A data brief on crystals of three elements: net spin moments per atom

We calculated the net spin moments per atom of 11 crystals of three elements with r2SCAN, using GPAW 26.7.0. The results are summarized in the table. Structural relaxation was done beforehand, with PBE. The mean atomic mass in the table follows from the chemical formula alone.

| crystal | structure | mean atomic mass (u) | net moment per atom (μB) |
|---|---|---|---|
| VSi5C6 | P3m1 | 21.95 | 0.08 |
| Fe2TeSe | P-6m2 | 79.57 | 1.36 |
| FeSbO3 | R3c | 45.12 | 0.00 |
| Fe3RhN | Pm-3m | 56.89 | 1.92 |
| LaCeBr6 | P-6 | 94.81 | 0.12 |
| TiCrTe2 | P-3m1 | 88.77 | 1.23 |
| LaCeH6 | R-3m | 35.63 | 0.13 |
| InNi2Re | Heusler | 104.60 | 0.48 |
| MnGa2Se4 | I-42m | 72.90 | 0.00 |
| NaVS2 | P-3m1 | 34.51 | 0.50 |
| FeWB | Fmmm | 83.50 | 0.00 |

Knowing the net spin moment per atom of a crystal here says little about its mean atomic mass.